**Table of surface energy and mean nearest-neighbour distance for films with (11-20) faces that contain gold**

We calculated the surface energy and mean nearest-neighbour distance of 16 films with (11-20) faces that contain gold. The method was MACE-MPA-0. The program was MACE. The results are collected in the table below.

| crystal | crystal structure | film | surface energy (J/m²) | mean nearest-neighbour distance (Å) |
|---|---|---|---|---|
| AgAu(11-20) | WC type | 8.7 Å | 0.824 | 2.83 |
| AlAuSn2(11-20) | P-3m1 | 6.8 Å | 0.508 | 2.77 |
| AuPt(11-20) | WC type | 8.3 Å | 1.328 | 2.70 |
| InAu2SnSb2(11-20) | R3m | 4.8 Å | 0.336 | 2.81 |
| InNiAuSn(11-20) | P3m1 | 6.3 Å | 0.773 | 2.61 |
| In2NiCu2Au(11-20) | P3m1 | 6.6 Å | 0.772 | 2.68 |
| AuPdSn2(11-20) | P-3m1 | 8.3 Å | 0.688 | 2.74 |
| In4AuPt(11-20) | R-3m | 7.0 Å | 0.626 | 2.79 |
| AlNi2AuSb2(11-20) | R3m | 4.2 Å | 0.751 | 2.44 |
| Sr2Au2AsP(11-20) | P-6m2 | 6.6 Å | 0.756 | 2.74 |
| In4CoAu(11-20) | R-3m | 6.8 Å | 0.727 | 2.67 |
| CuAuSn2(11-20) | P-3m1 | 8.6 Å | 0.602 | 2.69 |
| Hf2CoAuSn2(11-20) | R3m | 6.6 Å | 1.432 | 2.61 |
| AgAu2Pd(11-20) | P-6m2 | 5.8 Å | 1.008 | 2.79 |
| Li2AlAuAs2(11-20) | R3m | 4.3 Å | 0.316 | 2.51 |
| Cd2AgAuSb2(11-20) | R3m | 9.4 Å | 0.461 | 2.84 |

The surface energy and the mean nearest-neighbour distance do not follow each other in any clear way. Knowing one does not tell you the other in this table. Let us compare averages. The 3 crystals that contain antimony have a mean surface energy of 0.516 J/m². The rest have a mean surface energy of 0.797 J/m².